We start from 16 films that contain oxygen. For each of them the table gives the band gap and mean nearest-neighbour distance, calculated at the PBEsol level with GPAW.

```
crystal          crystal structure                     film  band gap (eV)  mean nearest-neighbour distance (Å)
Al2CO(11-20)                 P-6m2                    3.5 Å          2.170                                1.908
Sr2TiSnO6(100)                I4/m                    5.6 Å          3.112                                2.005
MgZn2CdO4(010)                Amm2                   11.8 Å          0.000                                1.941
Cd3Hg2O5(110)                    –   8 Å, Hg at the surface          0.000                                2.301
ZnCdSnO4(010)                    –  10 Å, Zn at the surface          1.039                                2.036
MgGeO3(100)                   Pnma                    5.1 Å          2.160                                1.867
HfTiO4(010)               P2_12_12                    5.1 Å          3.013                                1.863
TiIrO4(010)                   Cmmm                    6.5 Å          0.000                                1.905
TiO2(10-11)                 P6_222                    3.9 Å          2.698                                1.868
Au2O3(010)                    Fdd2                    9.6 Å          0.206                                1.993
Ca5Ge2C3O5(100)                  –   9 Å, Ge at the surface          0.000                                1.769
NiO(001)                 rock salt                    6.1 Å          0.000                                2.008
Nb2O5(100)                    C2/m                   19.3 Å          1.271                                1.844
CdO(110)                 rock salt                   10.0 Å          0.000                                2.270
NaCoO2(11-20)                 R-3m                    4.3 Å          0.000                                1.962
LaYO3(11-20)                  P3m1                    7.6 Å          2.936                                2.206
```

Although Sr2TiSnO6(100) and Au2O3(010) agree closely in mean nearest-neighbour distance (2.005 Å and 1.993 Å), the band gap of Sr2TiSnO6(100) is 3.112 eV and that of Au2O3(010) is 0.206 eV. For these crystals, the mean nearest-neighbour distance and the band gap appear to vary independently of each other. The 4 crystals that contain titanium have a mean band gap of 2.206 eV, the others one of 0.815 eV.